Calculated minimum direct gap and mean nearest-neighbour distance of elemental crystals

We calculated the minimum direct gap and mean nearest-neighbour distance of 7 elemental crystals with LDA, using VASP, and collect the results in the table below.

| crystal | structure | minimum direct gap (eV) | mean nearest-neighbour distance (Å) |
|---|---|---|---|
| C | diamond | 5.61 | 1.53 |
| C | I4/mmm | 4.54 | 1.51 |
| Si | diamond | 2.53 | 2.34 |
| S | P3_221 | 1.84 | 2.08 |
| Si | P6_3/mmc | 0.98 | 2.34 |
| Ge | P4_32_12 | 0.45 | 2.48 |
| Se | P3_121 | 0.24 | 2.45 |

Of all entries, the mean nearest-neighbour distance is largest for Ge, at 2.48 Å, and smallest for C (I4/mmm), at 1.51 Å. A larger mean nearest-neighbour distance is, for most of the crystals, accompanied by a smaller minimum direct gap. Comparing C (diamond) and C (I4/mmm) shows a deviation from this behaviour, since C (diamond) combines a larger mean nearest-neighbour distance (1.53 Å against 1.51 Å) with a minimum direct gap that is larger (5.61 eV against 4.54 eV).